Calculated mean nearest-neighbour distance and minimum direct gap of crystals that contain sodium

For 15 crystals that contain sodium, the mean nearest-neighbour distance and minimum direct gap given below were calculated with PBE+D3(BJ), using SIESTA. The mean atomic mass given in the table derives from the formula alone.

```
crystal         structure  mean nearest-neighbour distance (Å)  mean atomic mass (u)  minimum direct gap (eV)
Ba2NaLiBi2          P-62m                                 3.30                 120.4                     0.52
Ba2NaLiSb2          P-62m                                 3.25                  91.4                     0.74
Na2Te        antifluorite                                 3.11                  57.9                     2.28
Ba2NaLiAs2          P-62m                                 3.08                  75.7                     0.75
Na3Sb            P6_3/mmc                                 3.07                  47.7                     0.61
Ba2NaLiP2           P-62m                                 3.00                  61.1                     0.78
Na2Sb2TeSe3            Pm                                 2.92                  81.8                     0.98
Na2Se3             Cmc2_1                                 2.74                  56.6                     0.59
Na2Zn2SeC            P4mm                                 2.45                  44.6                     0.87
Na2Bi2SO3            Imm2                                 2.39                  68.0                     1.62
NaAgGeS3             P2_1                                 2.36                  49.9                     1.43
NaAgO              I4/mmm                                 2.16                  49.0                     1.40
NaPF4                Cmcm                                 1.80                  21.7                     3.70
RbNaCl2O8             R3m                                 1.74                  25.6                     4.53
Na2CO3           P6_3/mmc                                 1.69                  17.7                     3.38
```

The largest and smallest values of the mean nearest-neighbour distance are those of Ba2NaLiBi2 (3.30 Å) and Na2CO3 (1.69 Å). Crystals with a higher mean atomic mass generally have a larger mean nearest-neighbour distance as well. Na2Bi2SO3 and Na3Sb are one exception. Na2Bi2SO3 has the higher mean atomic mass of the two, 68.0 u compared with 47.7 u, while its mean nearest-neighbour distance, 2.39 Å, is smaller than that of Na3Sb, 3.07 Å. The tendency is also not followed by Na2Sb2TeSe3 relative to Na2Te: with a higher mean atomic mass (81.8 u as opposed to 57.9 u), Na2Sb2TeSe3 has a smaller mean nearest-neighbour distance (2.92 Å as opposed to 3.11 Å).